We calculated the elastic constant C44, Debye temperature and Young's modulus of 10 crystals of two elements with revPBE+D3(BJ), using CP2K, and the results are given below.

```
crystal             C44 (GPa)  elastic Debye temperature (K)  Young's modulus (GPa)
BN (wurtzite)          346.87                         1935.6                  898.8
LuB2 (P6/mmm)          198.95                          646.4                  433.4
MgO (rock salt)        152.89                          959.6                  316.1
AlN (wurtzite)         117.82                          935.7                  313.8
GaN (wurtzite)          88.77                          608.2                  261.6
InN (wurtzite)          43.55                          360.2                  131.6
GaAs (zinc blende)      61.69                          344.7                  114.4
ZnO (wurtzite)          32.10                          374.0                  100.1
AlSb (wurtzite)         23.99                          287.4                   77.7
AgSe3 (Im-3m)           18.89                          235.6                   70.4
```

For Debye temperature, the extremes were BN at 1935.6 K and AgSe3 at 235.6 K. Where the Young's modulus was higher, the Debye temperature was usually higher too. This did not hold for LuB2 and MgO. LuB2 had a higher Young's modulus (433.4 GPa, against 316.1 GPa for MgO), and yet its Debye temperature was lower: 646.4 K against 959.6 K. For the crystals that contain nitrogen, 4 in all, the mean Debye temperature came to 959.9 K. The others averaged 474.6 K. In the series BN 1935.6 K, AlN 935.7 K, GaN 608.2 K, InN 360.2 K, where one element moved down its group, the Debye temperature fell at each step.